The table lists the effective electron mass, effective hole mass and minimum direct gap of 7 crystals of three elements, as calculated with PBE in SIESTA. All calculations use crystal structures that had previously been relaxed with PBE+D3(BJ).

```
crystal,electron mass (mₑ),hole mass (mₑ),minimum direct gap (eV)
WMo3S8 (P-6m2),0.59,0.69,1.61
Hf3SeS5 (P3m1),0.55,0.31,1.39
HfSn2S6 (R-3),0.47,0.54,0.90
HfPtS4 (P2/m),0.43,0.58,0.89
ZnSn3O4 (Amm2),0.37,0.79,1.93
Sn3SeS5 (P3m1),0.36,0.60,1.30
MgSn3O4 (Amm2),0.31,0.88,1.96
```

As a general tendency, the minimum direct gap is larger where the effective hole mass is larger. The tendency does not hold for every pair. For HfPtS4, the effective hole mass is larger than for Hf3SeS5 (0.58 mₑ and 0.31 mₑ), but the minimum direct gap is smaller (0.89 eV and 1.39 eV). The mean minimum direct gap is 1.06 eV for the 3 crystals that contain hafnium and 1.70 eV for the others.